Crystals that contain aluminium: density of states near the Fermi level and formation energy

Quantum ESPRESSO 7.5 calculations with PBEsol supplied the density of states near the Fermi level and formation energy of the 9 crystals that contain aluminium tabulated below. The column of mean atomic masses is taken from the formulas and not from the calculations.

| crystal | structure | DOS within 0.2 eV of the Fermi level (states/eV per atom) | mean atomic mass (u) | formation energy (eV/atom) |
|---|---|---|---|---|
| AlPtMo6 | Pm-3 | 0.513 | 100 | -0.197 |
| Al6Pt3Ir | P3m1 | 0.254 | 94 | -0.935 |
| Al4NiPt2Ir | Pmm2 | 0.358 | 94 | -0.840 |
| La3AlN | Pm-3m | 0.515 | 92 | -0.808 |
| AlFe2W | Heusler | 0.798 | 81 | -0.225 |
| TaAl2 | P6/mmm | 0.647 | 78 | -0.133 |
| AlGaAuP3 | P3m1 | 0.323 | 64 | -0.210 |
| Al3Co4 | I4/mmm | 1.001 | 45 | -0.212 |
| Al2Cu | C2/m | 0.308 | 39 | -0.071 |

Between Al6Pt3Ir, at 0.254 states/eV per atom, and Al3Co4, at 1.001 states/eV per atom, lie all other densities of states near the Fermi level of the table. Across these crystals, densities of states near the Fermi level and mean atomic masses vary without evident connection.